For 6 crystals of space group C2/m, the minimum direct gaps given here were computed with r2SCAN+D3(BJ), using GPAW 26.7.0. The mean atomic mass in the table is not a calculated result but follows directly from the chemical formula.

| crystal | minimum direct gap (eV) | mean atomic mass (u) |
|---|---|---|
| InS | 2.0 | 73 |
| Pt2SnS6 | 1.6 | 78 |
| InCuCl4 | 0.9 | 53 |
| Sb2Se3 | 0.8 | 96 |
| InCuBr4 | 0.8 | 83 |
| InCuI4 | 0.4 | 114 |

- The minimum direct gap ranges from 0.4 eV for InCuI4 to 2.0 eV for InS.
- There is a broad tendency for the mean atomic mass to move opposite to the minimum direct gap, so that a larger minimum direct gap mostly comes with a lower mean atomic mass.
- Among the crystals that break the pattern are InS and InCuCl4, where a larger minimum direct gap for InS (2.0 eV against 0.9 eV) goes with a higher mean atomic mass (73 u against 53 u).